Calculations with PBE+D3 in PySCF 2.15.1 were carried out for 9 crystals of two elements, and the resulting minimum direct gaps are collected in the table. Geometries were taken from a previous relaxation with r2SCAN. No calculation is needed for the mean atomic mass, which is fixed by the formula of each crystal.

| crystal | minimum direct gap (eV) | mean atomic mass (u) |
|---|---|---|
| InP (zinc blende) | 0.6 | 73 |
| Ag2S (Cmcm) | 1.3 | 83 |
| GaP (zinc blende) | 1.8 | 50 |
| AlP (wurtzite) | 2.4 | 29 |
| AlP (zinc blende) | 3.2 | 29 |
| SrS (rock salt) | 3.3 | 60 |
| BP (zinc blende) | 3.5 | 21 |
| MgO (rock salt) | 4.7 | 20 |
| NaF (rock salt) | 6.6 | 21 |

- Minimum direct gap and mean atomic mass run roughly against each other: the crystals with a larger minimum direct gap mostly have a lower mean atomic mass.
- A counterexample is given by SrS and AlP (wurtzite). Although SrS has the larger minimum direct gap (3.3 eV against 2.4 eV), a higher mean atomic mass is obtained for it (60 u against 29 u).
- Of all entries, NaF has the largest minimum direct gap, at 6.6 eV, while InP has the smallest minimum direct gap, at 0.6 eV.